### Selected crystals that contain selenium: calculated band gap, mean nearest-neighbour distance and density

The table lists the band gap, mean nearest-neighbour distance and density of 15 crystals that contain selenium, calculated with r2SCAN in VASP 6.6.1. The mean atomic mass is fixed by the formula and does not depend on the calculations.

| crystal | structure | band gap (eV) | mean atomic mass (u) | mean nearest-neighbour distance (Å) | density (g/cm³) |
|---|---|---|---|---|---|
| Hf2SeS | Imm2 | 0.00 | 117 | 2.64 | 10.7 |
| PdPtSe2 | P-3m1 | 0.00 | 115 | 2.63 | 10.2 |
| Ag2Se | P2_1/c | 0.00 | 98 | 2.66 | 7.7 |
| NdSe | rock salt | 0.00 | 112 | 3.01 | 6.8 |
| ZnHgSe2 | P-4m2 | 0.27 | 106 | 2.54 | 6.8 |
| Ag2HgGeTe3Se | Aem2 | 0.00 | 119 | 2.61 | 6.4 |
| GeSe | rock salt | 0.00 | 76 | 2.81 | 5.7 |
| Ga2CuAgSe4 | I-4 | 0.56 | 78 | 2.45 | 5.6 |
| ZnCd3Se4 | Pm | 1.15 | 90 | 2.56 | 5.5 |
| Ga2GeSe | I-42d | 0.80 | 73 | 2.46 | 5.1 |
| LiAsSe2 | P4/mmm | 0.00 | 60 | 2.64 | 5.1 |
| MnGaSe2I | P2/m | 0.74 | 82 | 2.61 | 5.0 |
| AlCdSbSe | R3m | 0.88 | 85 | 2.55 | 4.9 |
| LiPSe2 | C2/m | 0.21 | 49 | 2.39 | 3.7 |
| Mg5CdSe4S2 | Cm | 3.09 | 51 | 2.50 | 3.3 |

Within the table, the 3 crystals that contain cadmium show a mean band gap of 1.71 eV, compared with 0.21 eV for those that do not. Crystals with a larger band gap tend to have a smaller mean nearest-neighbour distance. The trend does not hold for ZnCd3Se4 relative to LiPSe2: band gap 1.15 eV against 0.21 eV, mean nearest-neighbour distance 2.56 Å against 2.39 Å. The crystal with the larger band gap thus has the larger mean nearest-neighbour distance. Such calculations leave open whether all of these crystals can be made. A part of them exists only on paper.